The densities of states near the Fermi level in the following table are calculated values. They were obtained with revPBE in Quantum ESPRESSO 7.5 for 13 crystals that contain iridium. Before these calculations, the structures had been relaxed with another method, PBE. The mean atomic mass in the table is not a result of the calculations. It follows directly from the chemical formula.

| crystal | structure | mean atomic mass (u) | DOS within 0.2 eV of the Fermi level (states/eV per atom) |
|---|---|---|---|
| IrRu | Pmmn | 146.64 | 0.92 |
| IrRu | R-3m | 146.64 | 0.93 |
| PdIrGe2 | P2_1 | 110.97 | 0.56 |
| PtIrSi2 | P2_1/m | 110.87 | 0.14 |
| TaIrSi2 | Pmn2_1 | 107.33 | 0.39 |
| HfIrSi2 | Pmn2_1 | 106.72 | 0.39 |
| Co2NiIr | Pmm2 | 92.19 | 1.02 |
| ZrIrSi2 | Pmn2_1 | 84.90 | 0.42 |
| CoIrBi2O6 | P4mm | 76.51 | 0.68 |
| FeIrBi2O6 | P4mm | 76.20 | 0.40 |
| MnIrBi2O6 | P4mm | 76.11 | 0.36 |
| TiIrSi2 | Pmn2_1 | 74.06 | 0.53 |
| RhIrO4 | Cmmm | 59.85 | 0.55 |

The mean atomic mass does not follow the density of states near the Fermi level in any clear way here. Averaged over the 5 crystals that contain silicon, the density of states near the Fermi level comes to 0.37 states/eV per atom. The other crystals average 0.68 states/eV per atom. With 1.02 states/eV per atom, the density of states near the Fermi level of Co2NiIr is the highest in this table. The density of states near the Fermi level of PtIrSi2, 0.14 states/eV per atom, is the lowest.

These calculations cannot decide whether each crystal can be made in practice, and a few of them exist only on paper.